### Computed work function, band gap, surface energy and mean nearest-neighbour distance for a set of films that contain calcium

For 10 films that contain calcium, the work function, band gap, surface energy and mean nearest-neighbour distance were calculated with PBEsol. The program used was GPAW 26.7.0. The table below shows the results.

```
crystal           crystal structure    film  work function (eV)  band gap (eV)  surface energy (J/m²)  mean nearest-neighbour distance (Å)
Ca2Ge(010)                     Pnma   4.8 Å                2.16           0.00                    0.7                                 2.85
CaN2(100)                    I4/mmm   3.5 Å                2.88           0.00                    0.6                                 1.61
Ca2Y2As2C(11-20)              P-6m2  10.4 Å                3.25           0.00                    0.8                                 2.59
Ca2GaSb(010)                   Amm2   6.9 Å                3.35           0.00                    0.8                                 2.91
Ca2GeSn(010)                   Amm2   7.0 Å                3.38           0.00                    0.9                                 2.86
CaGe2(10-10)                 P6_3mc  10.4 Å                3.61           0.00                    1.0                                 2.64
CaAlSi(11-20)                 P-6m2   6.3 Å                4.06           0.00                    1.1                                 2.66
CaPd2As2(100)                I4/mmm   8.6 Å                4.19           0.00                    0.9                                 2.57
CaMnFeAs2(100)                I-4m2   3.8 Å                4.37           0.00                    1.2                                 2.45
CaCo2As2(101)                I4/mmm   3.7 Å                4.54           0.00                    1.2                                 2.35
```

The mean surface energy is 1.0 J/m² for the 4 crystals that contain arsenic and 0.8 J/m² for the crystals that do not. When the crystals are compared by surface energy, those with a higher surface energy mostly also have a larger work function. Compare CaGe2(10-10) and CaPd2As2(100). CaGe2(10-10) has the higher surface energy, 1.0 J/m² against 0.9 J/m². Its work function, however, is smaller: 3.61 eV against 4.19 eV.